**Calculated minimum optical phonon frequency, Debye temperature and density across crystals that contain copper**

We computed minimum optical phonon frequency, Debye temperature and density with SevenNet-l3i5 in SevenNet for 14 crystals that contain copper, and the table gives the results.

```
crystal,structure,min. optical phonon at Γ (cm⁻¹),elastic Debye temperature (K),density (g/cm³)
CoNiCu,Imm2,163,458.91,9.17
Co2Cu,I4/mmm,140,411.65,8.81
CoCu,WC type,125,409.21,8.90
CuBiO2,P4mm,101,161.82,8.57
Cu2AgIr,C2/m,83,276.44,12.46
Ni3CuSn2,P6/mmm,81,277.08,8.00
Zr2CoCu,Pm,79,192.37,7.42
LaInCu2O4,C2/m,78,284.96,5.69
CoCu2Pt,R3m,59,324.80,12.43
ZnCdCu2O4,Pm,46,231.25,5.83
CoCuSn8,C222,35,134.12,7.50
CdCu2GeTe4,Ama2,34,177.77,5.80
TiCuSb,P6_3/mmc,-73,264.84,7.64
Cs2CuPBr6,P4/mmm,-238,185.48,4.47
```

The density and the minimum optical phonon frequency tend to go up together: where the density is higher, the minimum optical phonon frequency is mostly higher as well. Look at TiCuSb and LaInCu2O4 to see that the rule is not strict: TiCuSb has a higher density (7.64 g/cm³ against 5.69 g/cm³), but a lower minimum optical phonon frequency (-73 cm⁻¹ against 78 cm⁻¹). The highest minimum optical phonon frequency in the table belongs to CoNiCu (163 cm⁻¹), the lowest to Cs2CuPBr6 (-238 cm⁻¹).

The phonon table uses a common convention, where imaginary frequencies are written with a minus sign. Such a frequency means the structure cannot stay stable in this form.